Below, volume per atom and density for 7 crystals of two elements. All of it was calculated in the unnamed code at the r2SCAN level.

```
crystal,structure,volume per atom (Å³),density (g/cm³)
CsBr,rock salt,48.91,3.613
YP,rock salt,22.94,4.339
Sc2Al,Immm,22.88,2.828
V3Au,Cu3Au type,14.49,10.019
Zr2B3,P-3m1,13.63,5.235
ZrC,Pm,13.60,6.305
SnO3,Immm,10.82,6.396
```

On the whole, the crystals with a higher density are the ones with a smaller volume per atom. V3Au breaks this: its density is higher than that of ZrC, 10.019 g/cm³ against 6.305 g/cm³, yet its volume per atom is larger, 14.49 Å³ against 13.60 Å³. Take the ratio that defines density, mean atomic mass over volume per atom. V3Au has the larger volume, but its mean atomic mass is 87.4 u, against 51.6 u for ZrC. That is why V3Au comes out as the denser crystal. V3Au has the highest density in the table, 10.019 g/cm³, while Sc2Al has the lowest, 2.828 g/cm³.